For 8 crystals of two elements, the formation energy and Young's modulus were calculated with r2SCAN+D3(BJ) using GPAW, and the results are collected in the following table. Derived from the formula alone, the mean atomic mass is not a calculated result.

\begin{tabular}{lrrr}
\hline
crystal & formation energy (eV/atom) & Young's modulus (GPa) & mean atomic mass (u) \\
\hline
PI3 (P6\_3) & -0.337 & 13.3 & 103 \\
CuTe (Pmmn) & -0.061 & 43.9 & 96 \\
ZnSe (P4/nmm) & -0.636 & 46.8 & 72 \\
ZnSe (zinc blende) & -0.835 & 80.7 & 72 \\
ZnSe (rock salt) & -0.539 & 113.2 & 72 \\
GeS2 (P4\_2/nmc) & -0.457 & 48.0 & 46 \\
PCl3 (P6\_3) & -0.834 & 10.1 & 34 \\
BeCl2 (CdI2 type) & -1.403 & 39.6 & 27 \\
\hline
\end{tabular}

Among these crystals, the highest Young's modulus belongs to ZnSe (rock salt) (113.2 GPa) and the lowest Young's modulus to PCl3 (10.1 GPa). As far as this table shows, the Young's modulus cannot be told from the mean atomic mass.